Below you will find 14 crystals of two elements, together with their Fermi velocity and shear modulus. These numbers were calculated using SIESTA 5.4.2 and PW91.

| crystal | structure | mean Fermi velocity (×10⁵ m/s) | shear modulus (GPa) |
|---|---|---|---|
| Ga2Pt | antifluorite | 9.312 | 19.35 |
| PdSi | CsCl type | 8.471 | 20.30 |
| PdSi | NiAs type | 8.947 | 26.14 |
| LiHg | CsCl type | 12.129 | 28.74 |
| LaH2 | fluorite | 5.131 | 34.12 |
| CuPd | CsCl type | 4.021 | 41.87 |
| ZrAs | rock salt | 7.279 | 61.20 |
| CoSi2 | fluorite | 7.362 | 65.24 |
| NbH2 | fluorite | 5.295 | 75.86 |
| AlIr | CsCl type | 4.341 | 93.07 |
| VH2 | fluorite | 3.411 | 94.01 |
| TaRu3 | Cu3Au type | 4.724 | 130.10 |
| TaCo3 | Cu3Au type | 2.490 | 134.59 |
| TaIr3 | Cu3Au type | 6.043 | 199.95 |

There is a tendency here: the higher the Fermi velocity, the lower the shear modulus. It does not hold for every pair. Not every pair follows this. The shear modulus of TaIr3 (199.95 GPa) is higher than that of CuPd (41.87 GPa), even though TaIr3 has a higher Fermi velocity, 6.043 ×10⁵ m/s against 4.021 ×10⁵ m/s. Averaged over the 3 crystals that contain tantalum, the shear modulus is 154.88 GPa, compared with 50.90 GPa for the remaining crystals. The shear modulus ranges from 19.35 GPa for Ga2Pt up to 199.95 GPa for TaIr3.